Point defects in crystals that contain rhodium and their calculated distance to the site's neighbours and change in volume per atom

Each of the 12 point defects in crystals that contain rhodium in the table was calculated with HSE06 in the unnamed plane-wave code, and the rows give the resulting distance to the site's neighbours and change in volume per atom.

| crystal | crystal structure | defect | mean distance to neighbours (Å) | change in volume (%) |
|---|---|---|---|---|
| RhSn2 | I4/mcm | Ga-doped, cell of 24 atoms | 3.178 | -1.141 |
| InRh | CsCl type | Mg-doped, cell of 32 atoms | 2.775 | -0.619 |
| RhP2 | P2_1/c | Ni-doped, cell of 36 atoms | 2.301 | -0.457 |
| Rh | fcc | 3.7% V | 2.614 | -0.321 |
| Al4Ni3Rh | P4/mmm | Co-doped, cell of 32 atoms | 2.462 | -0.303 |
| VRh | P4/mmm | Mn-doped, cell of 32 atoms | 2.572 | -0.222 |
| Pt5Rh | P4/mmm | Pd-doped, cell of 54 atoms | 2.746 | -0.064 |
| Ti2Rh | I4/mmm | 2.78% Nb | 2.898 | 0.213 |
| TaAl5Rh4 | P4/mmm | Ge-doped, cell of 40 atoms | 2.550 | 0.247 |
| CuRh2Si | Heusler | Zn-doped, cell of 32 atoms | 2.517 | 0.320 |
| Rh3W | P6_3/mmc | Ag-doped, cell of 24 atoms | 2.739 | 1.023 |
| Al3Rh2Ru | P4/mmm | In-doped, cell of 24 atoms | 2.646 | 2.250 |

Between the distance to the site's neighbours and the change in volume per atom, no consistent trend can be seen here. The distance to the site's neighbours spans from 2.301 Å for Ni-doped RhP2 to 3.178 Å for Ga-doped RhSn2.